Here we report calculated outward shift of the neighbours, defect formation energy and maximum shift of a host atom for 10 point defects in crystals that contain selenium. All values come from SevenNet-0+D3(BJ) calculations run in SevenNet.

| crystal | crystal structure | defect | mean outward shift of neighbours (Å) | defect formation energy (eV) | max. shift of a host atom (Å) |
|---|---|---|---|---|---|
| ZnSe | zinc blende | Se vacancy, cell of 31 atoms | -0.6 | 2.45 | 0.6 |
| Cd4TeSe3 | P-43m | Te vacancy, cell of 31 atoms | -0.6 | 2.29 | 0.8 |
| Ga4SeS3 | Imm2 | Se vacancy, cell of 31 atoms | -0.2 | 2.15 | 0.2 |
| Cd3SeS2 | P3m1 | S vacancy (site 4 of 4), cell of 35 atoms | -0.2 | 2.89 | 0.7 |
| HfSnSe4 | P-3m1 | Sn vacancy, cell of 23 atoms | -0.1 | 2.61 | 1.1 |
| Bi3SbTe4Se2 | – | Te vacancy (next to 1 Bi and 2 Sb), sheet, cell of 19 atoms | 0.0 | 1.01 | 0.2 |
| BiSbSe3 | R3m | Se vacancy (next to 3 Bi), cell of 34 atoms | 0.0 | 1.30 | 0.2 |
| Sb2SeSI2 | Pmn2_1 | I vacancy (site 1 of 2), cell of 23 atoms | 0.0 | 1.51 | 0.1 |
| Sb2TeSeS | R3m | Sb-on-S antisite, cell of 35 atoms | 0.1 | 0.76 | 0.1 |
| Mg4Hg2Te3Se3 | P3m1 | Te-on-Se antisite (site 1 of 3), cell of 48 atoms | 0.1 | 0.43 | 0.2 |

At the top end of the defect formation energy values sits the S vacancy in Cd3SeS2 with 2.89 eV. At the bottom end is the Te-on-Se antisite in Mg4Hg2Te3Se3 with 0.43 eV. Crystals with a higher defect formation energy mostly show a smaller outward shift of the neighbours, although not every pair need follow this. The S vacancy in Cd3SeS2 and the Se vacancy in ZnSe run against this pattern. The S vacancy in Cd3SeS2 has the higher defect formation energy (2.89 eV vs. 2.45 eV), and still its outward shift of the neighbours, -0.2 Å, is larger than the -0.6 Å found for the Se vacancy in ZnSe. Averaged over the 4 crystals that contain tellurium, the defect formation energy is 1.12 eV. For the remaining crystals it is 2.15 eV. The defects considered here are neutral. Their energies are given for atoms exchanged with the pure elements.